None of the numbers in this table were measured. They are the Fermi velocity, elastic constant C33 and lattice parameter c of 9 crystals of the WC type, computed with PBE in the unnamed plane-wave code.

| crystal | mean Fermi velocity (×10⁵ m/s) | C33 (GPa) | c (Å) |
|---|---|---|---|
| WN | 7.033 | 694 | 2.90 |
| MoN | 6.152 | 726 | 2.85 |
| NbC | 3.574 | 681 | 2.87 |
| CrN | 3.308 | 934 | 2.59 |
| CoCu | 3.259 | 287 | 4.25 |
| NbAs | 3.110 | 327 | 3.49 |
| NbP | 2.939 | 387 | 3.34 |
| HfMn | 2.748 | 165 | 4.49 |
| CaEu | 2.453 | 35 | 6.47 |

- Of all the crystals in the table, CrN has the highest elastic constant C33, at 934 GPa, and CaEu has the lowest, at 35 GPa.
- On the whole, the elastic constant C33 and the lattice parameter c move in opposite directions: where the elastic constant C33 is higher, the lattice parameter c is usually smaller.
- Compare WN and NbC: the elastic constant C33 is higher for WN (694 GPa, against 681 GPa), while the lattice parameter c is larger (2.90 Å, against 2.87 Å).
- The 3 crystals that contain nitrogen have a mean elastic constant C33 of 785 GPa, while the rest average 314 GPa.
- Consider CrN 934 GPa, MoN 726 GPa, WN 694 GPa. As one element is replaced by the next heavier member of its group, the elastic constant C33 decreases each time.